We calculate the density and mean nearest-neighbour distance of 16 crystals that contain niobium with r2SCAN in VASP, and the table below gives the results. The formula alone gives the mean atomic mass, so this column is not a calculated result.

| crystal | density (g/cm³) | mean nearest-neighbour distance (Å) | mean atomic mass (u) |
|---|---|---|---|
| Nb3Pb (Pm-3n) | 10.534 | 2.754 | 121.48 |
| TaNbW2Si6Ge2 (Pc) | 9.200 | 2.638 | 79.61 |
| NbWC2 (P4/mmm) | 11.484 | 2.211 | 75.19 |
| TaNb4P5 (P-6m2) | 7.365 | 2.540 | 70.74 |
| TaNb2C3 (Immm) | 9.939 | 2.230 | 67.13 |
| ZrTaNb2Si8 (C222) | 6.289 | 2.569 | 56.89 |
| LaNbSn2O6 (R-3) | 6.131 | 2.101 | 56.52 |
| ZrNb2MoN4 (P3m1) | 8.110 | 2.217 | 53.63 |
| NbCrN (P4/nmm) | 7.936 | 2.080 | 52.97 |
| ZrNbSi4 (F222) | 5.293 | 2.595 | 49.41 |
| Na2NbBiO6 (Fm-3m) | 5.634 | 2.151 | 44.39 |
| Zr3NbO8 (Pmm2) | 6.142 | 2.054 | 41.21 |
| SrCaNb2O6 (Imm2) | 5.333 | 2.117 | 40.95 |
| ScNbO4 (I-4m2) | 4.230 | 1.992 | 33.64 |
| KLiNb2O6 (C2) | 3.926 | 2.025 | 32.78 |
| NbV2B6 (R-3m) | 5.750 | 1.939 | 28.85 |

In most cases, a higher mean atomic mass goes with a higher density. ZrNbSi4 and NbV2B6 go against this tendency: ZrNbSi4 has the higher mean atomic mass (49.41 u against 28.85 u), yet its density is lower, 5.293 g/cm³ against 5.750 g/cm³.

ZrNbSi4 is less dense than NbV2B6 despite its heavier atoms. The reason is the volume per atom, which is 15.50 Å³ for ZrNbSi4 and 8.33 Å³ for NbV2B6. For the remaining crystals the mean density is 8.190 g/cm³, while for the 6 that contain oxygen it is 5.233 g/cm³. The density ranges from 3.926 g/cm³ for KLiNb2O6 to 11.484 g/cm³ for NbWC2.